Data for films with (110) faces that contain selenium: minimum direct gap, surface energy and ionisation energy

For 13 films with (110) faces that contain selenium, the minimum direct gap, surface energy and ionisation energy were calculated with r2SCAN, using VASP. The values are given in the table below.

| crystal | crystal structure | film | minimum direct gap (eV) | surface energy (J/m²) | ionisation energy (eV) |
|---|---|---|---|---|---|
| Sn4PbSe5(110) | I4/mmm | 9.0 Å | 0.52 | 0.207 | 4.2 |
| Pb7SeS6(110) | C2/m | 8.3 Å | 1.49 | 0.367 | 4.9 |
| Pb3TeSe2(110) | P2/m | 11.4 Å | 0.77 | 0.370 | 4.8 |
| Na2Se(110) | antifluorite | 14.5 Å | 2.64 | 0.401 | 4.8 |
| InAgSe2(110) | I-42d | 13.1 Å | 1.16 | 0.345 | 5.8 |
| Pb2SeS(110) | P4/mmm | 9.0 Å | 1.02 | 0.296 | 4.5 |
| BeSe(110) | zinc blende | 7.3 Å | 3.71 | 0.556 | 6.3 |
| MgZnSe2(110) | I-42d | 6.2 Å | 2.89 | 0.506 | 6.1 |
| Cd3SeS2(110) | Cmc2_1 | 12.6 Å | 1.96 | 0.377 | 6.3 |
| GaAgSe2(110) | I-42d | 8.4 Å | 1.84 | 0.345 | 5.9 |
| Li2Se(110) | antifluorite | 8.5 Å | 3.77 | 0.502 | 5.5 |
| MgPb2Te2Se(110) | I4mm | 6.3 Å | 1.86 | 0.156 | 4.7 |
| ZnSe(110) | zinc blende | 6.0 Å | 2.45 | 0.457 | 5.9 |

For most entries, a higher surface energy is accompanied by a larger minimum direct gap. An exception is found in Pb3TeSe2(110) and MgPb2Te2Se(110): Pb3TeSe2(110) has the higher surface energy of the two (0.370 J/m² against 0.156 J/m²), yet its minimum direct gap is smaller than that of MgPb2Te2Se(110) (0.77 eV against 1.86 eV).

BeSe(110) is found to have the highest surface energy in the table (0.556 J/m²), while MgPb2Te2Se(110) has the lowest (0.156 J/m²). Taken together, the 5 crystals that contain lead give a mean surface energy of 0.279 J/m², the remaining ones a mean of 0.436 J/m².